Computed values of mean nearest-neighbour distance and density for crystals of three elements

I used UPET with PET-OMAD-S to calculate the mean nearest-neighbour distance and density of 8 crystals of three elements. The table collects the results. The mean atomic mass in the table is not a calculated result. It follows from the formula.

```
crystal   structure  mean atomic mass (u)  mean nearest-neighbour distance (Å)  density (g/cm³)
Hf3C2N         C2/m                 95.58                                2.275             13.3
GaIn3Se4      I-42m                 91.26                                2.671              5.9
ZrWSi2       Pmc2_1                 82.81                                2.526              8.9
ZrNiCu        P-62m                 71.15                                2.511              8.2
MgZn5O6       P-3m1                 37.27                                2.125              6.4
TiZnN2         P3m1                 35.32                                1.972              5.6
TiNb2B6        R-3m                 33.17                                1.971              6.2
Si5GeN8          Cc                 23.22                                1.740              3.6
```

The mean nearest-neighbour distance ranges from 1.740 Å for Si5GeN8 to 2.671 Å for GaIn3Se4. Where the mean nearest-neighbour distance is larger, the mean atomic mass tends to be higher too. The tendency does not hold for ZrWSi2 and Hf3C2N. The mean nearest-neighbour distance of ZrWSi2 is larger (2.526 Å against 2.275 Å), but its mean atomic mass (82.81 u) is lower than that of Hf3C2N (95.58 u).